**Maximum gap near the Fermi level and change in volume per atom: results for point defects in crystals that contain oxygen**

This table covers 7 point defects in crystals that contain oxygen. Listed are maximum gap near the Fermi level and change in volume per atom, calculated at the PBE level with the unnamed code.

```
crystal,crystal structure,defect,max. gap near the Fermi level (eV),change in volume (%)
ZrO2,P2_1/c,25% Ta,3.365,-2.27
BaSrIn2O5,Cc,"Pb-doped, cell of 36 atoms",1.312,-0.44
ZrHfSi2O8,I-4m2,"Nb-doped, cell of 48 atoms",3.215,-0.16
TaNbO5,P2_1/m,"N-doped, cell of 28 atoms",1.144,0.37
LaYTa2O8,C2,"Sr-doped, cell of 48 atoms",4.208,1.87
La2Lu2Y2O9,P3m1,"Cl-doped, cell of 45 atoms",2.450,5.84
Na2MgC2O6,R-3,"P-doped, cell of 44 atoms",2.043,7.54
```

Maximum gap near the Fermi level is largest for Sr-doped LaYTa2O8 (4.208 eV) and smallest for N-doped TaNbO5 (1.144 eV). The data show no consistent pattern between change in volume per atom and maximum gap near the Fermi level.